**Films with (11-20) faces and their surface energy and mean nearest-neighbour distance**

The table lists the surface energy and mean nearest-neighbour distance of 10 films with (11-20) faces, calculated with MACE-MPA-0+D3(BJ) in MACE.

| crystal | crystal structure | film | surface energy (J/m²) | mean nearest-neighbour distance (Å) |
|---|---|---|---|---|
| LiNbO3(11-20) | R3c | 7.8 Å | 1.3 | 1.9006 |
| ZnO(11-20) | wurtzite | 4.9 Å | 1.3 | 1.9230 |
| HfSiC2(11-20) | P3m1 | 5.0 Å | 1.9 | 1.9313 |
| LuGaO3(11-20) | R3c | 8.1 Å | 1.5 | 1.9394 |
| SrCeO3(11-20) | P3m1 | 3.9 Å | 1.0 | 2.1601 |
| GaIn2P3(11-20) | P3m1 | 8.1 Å | 0.8 | 2.4340 |
| Al2SbAs(11-20) | P3m1 | 6.3 Å | 0.7 | 2.4821 |
| CaCdGeP2(11-20) | P6_3mc | 7.9 Å | 0.8 | 2.5276 |
| In5Sb2AsP2(11-20) | R3m | 8.7 Å | 0.6 | 2.6207 |
| K2BrCl(11-20) | R-3m | 4.5 Å | 0.4 | 3.0395 |

Across the table, the mean nearest-neighbour distance spans from 1.9006 Å for LiNbO3(11-20) up to 3.0395 Å for K2BrCl(11-20). The mean nearest-neighbour distance mostly decreases as the surface energy increases, so a higher surface energy usually means a smaller mean nearest-neighbour distance. The tendency does not hold for HfSiC2(11-20) and LiNbO3(11-20). Although HfSiC2(11-20) has a higher surface energy, 1.9 J/m² compared with 1.3 J/m², its mean nearest-neighbour distance of 1.9313 Å is larger than the 1.9006 Å of LiNbO3(11-20).